Films with (11-20) faces and their mean nearest-neighbour distance and surface energy

We calculate the mean nearest-neighbour distance and surface energy of 9 films with (11-20) faces with RPBE in SIESTA, and the following table reports the results.

```
crystal         crystal structure   film  mean nearest-neighbour distance (Å)  surface energy (J/m²)
TiMoN2(11-20)               P-6m2  3.5 Å                               1.9902                    1.3
CoAg(11-20)               WC type  6.8 Å                               2.5216                    1.0
GaAlP2(11-20)                 R3m  7.8 Å                               2.3796                    0.7
Li3GaIn(11-20)                R3m  4.6 Å                               2.7764                    0.6
CsLaNF(11-20)                 R3m  7.7 Å                               2.4904                    0.5
Si2Pb(11-20)                 P3m1  6.3 Å                               2.5595                    0.5
MgSnAs2(11-20)                R3m  8.7 Å                               2.6285                    0.4
Al2PN(11-20)                  R3m  3.4 Å                               1.9532                    0.4
InBP2(11-20)                  R3m  7.4 Å                               2.1229                    0.0
```

In this table the surface energy and the mean nearest-neighbour distance show no clear relation.